### Crystals that contain silicon: density, volume per atom and formation energy

We calculated the density, volume per atom and formation energy of 10 crystals that contain silicon with LDA. The calculations used GPAW 26.7.0. The table gives the results. The mean atomic mass follows directly from the composition. It is not computed.

```
crystal,structure,density (g/cm³),volume per atom (Å³),formation energy (eV/atom),mean atomic mass (u)
NbPtSi,Pnma,11.90,14.7,-0.851,105
ZnHgPt2Si4,P-3m1,9.30,17.2,-0.184,96
AlMo6Si,Pm-3,9.14,14.3,-0.320,79
HfBeSi,P6_3/mmc,8.82,13.5,-0.708,72
HfSi2,Fddd,8.38,15.5,-0.606,78
SiPbO4,Cmmm,7.88,10.5,-1.921,50
NiRu3Si8,Pm-3m,5.74,14.1,-0.361,49
Ti2NbSiC2,P-6m2,5.65,11.8,-0.841,40
Si4GeSn5,Imm2,4.90,26.4,0.108,78
SiSe2,Fdd2,3.97,25.9,-0.376,62
```

The formation energy largely follows the volume per atom. Crystals with a larger volume per atom mostly show a higher formation energy. An exception is NbPtSi. Its volume per atom of 14.7 Å³ is larger than the 13.5 Å³ of HfBeSi. Its formation energy of -0.851 eV/atom is lower than the -0.708 eV/atom of HfBeSi. Si4GeSn5 has the largest volume per atom, 26.4 Å³. SiPbO4 has the smallest volume per atom, 10.5 Å³.